The table lists the density and volume per atom of 9 crystals of space group P6_3/mmc that contain iodine, calculated with PBE in the unnamed code. The mean atomic mass is fixed by the formula and does not depend on the calculations.

```
crystal   density (g/cm³)  volume per atom (Å³)  mean atomic mass (u)
W3I                 12.60                 22.35                   170
NaI2                 3.80                 40.37                    92
KI3                  3.92                 44.45                   105
CaYI3                3.91                 43.26                   102
I                    5.26                 40.06                   127
Y3I                  5.39                 30.31                    98
NbI                  6.45                 28.28                   110
Cs3Sc2I9             4.04                 47.83                   116
AgI3                 5.42                 37.44                   122
```

Of all the entries, Cs3Sc2I9 has the largest volume per atom, at 47.83 Å³. The smallest volume per atom, 22.35 Å³, is found for W3I. Where the volume per atom is larger, the density is mostly lower.

Cs3Sc2I9 and NaI2 run against this: Cs3Sc2I9 has the larger volume per atom (47.83 Å³ against 40.37 Å³), yet its density is higher, 4.04 g/cm³ against 3.80 g/cm³. The heavier atoms of Cs3Sc2I9 (116 u on average, against 92 u for NaI2) account fully for its higher density, even though its volume per atom is larger. Density is simply mean atomic mass over volume per atom.